## Computed ionisation energy and minimum direct gap of films that contain selenium

8 films that contain selenium, each with its ionisation energy and minimum direct gap. The numbers come from my PBEsol+D3(BJ) calculations in GPAW. Structural relaxation was done separately, with r2SCAN.

```
crystal           crystal structure    film  ionisation energy (eV)  minimum direct gap (eV)
CdSe(11-20)                wurtzite   8.6 Å                    5.88                      1.6
ZnHgTeSe(11-20)                P3m1   6.5 Å                    5.55                      1.4
MgBeSe2(11-20)                 P3m1   7.8 Å                    6.04                      3.0
LiInSe2(010)                 Pna2_1   4.2 Å                    6.17                      2.3
MgZnSe2(10-10)                 R-3m   6.6 Å                    4.92                      0.6
ZnSe(10-10)                wurtzite  10.5 Å                    5.72                      1.7
Cd3Te2Se(010)                  Imm2   6.7 Å                    5.45                      1.5
ZnBeCdSe3(11-20)               P3m1   7.9 Å                    5.81                      1.9
```

The minimum direct gap and the ionisation energy tend to rise together in this table. One exception: MgBeSe2(11-20) has a larger minimum direct gap than LiInSe2(010), 3.0 eV against 2.3 eV, but its ionisation energy is lower, 6.04 eV against 6.17 eV. The ionisation energy ranges from 4.92 eV for MgZnSe2(10-10) to 6.17 eV for LiInSe2(010). Crystals that contain zinc (4 of them) show a mean ionisation energy of 5.50 eV. The others show 5.88 eV.